## Calculated bulk modulus, Grüneisen parameter, Debye temperature and mean nearest-neighbour distance of crystals of space group Pm-3m

The table below lists bulk modulus, Grüneisen parameter, Debye temperature and mean nearest-neighbour distance for 13 crystals of space group Pm-3m. All values were calculated at the PET-OMAD-S level with UPET 0.3.1.

| crystal | bulk modulus (GPa) | Grüneisen parameter at 300 K | elastic Debye temperature (K) | mean nearest-neighbour distance (Å) |
|---|---|---|---|---|
| Y3ScSb4 | 61 | 1.395 | 262 | 3.026 |
| SrCa3S4 | 57 | 1.574 | 410 | 2.864 |
| RbK3F4 | 32 | 1.592 | 291 | 2.700 |
| Mg3PbS4 | 67 | 2.237 | 378 | 2.713 |
| Sc3ZrN4 | 207 | 1.445 | 843 | 2.242 |
| Sr3CaSe4 | 49 | 1.496 | 273 | 3.063 |
| Li4BrCl3 | 34 | 1.749 | 369 | 2.583 |
| HfTi3C4 | 220 | 1.621 | 672 | 2.196 |
| RbK3Br4 | 15 | 1.623 | 160 | 3.318 |
| Sc4AsP3 | 84 | 1.619 | 474 | 2.645 |
| ScHf3N4 | 242 | 1.514 | 556 | 2.242 |
| Cs3RbBr4 | 12 | 1.613 | 118 | 3.558 |
| La4SbP3 | 76 | 1.860 | 194 | 3.065 |

The largest Grüneisen parameter in the table belongs to Mg3PbS4 (2.237), the smallest to Y3ScSb4 (1.395). No clear relation between the Grüneisen parameter and the Debye temperature is apparent in this table.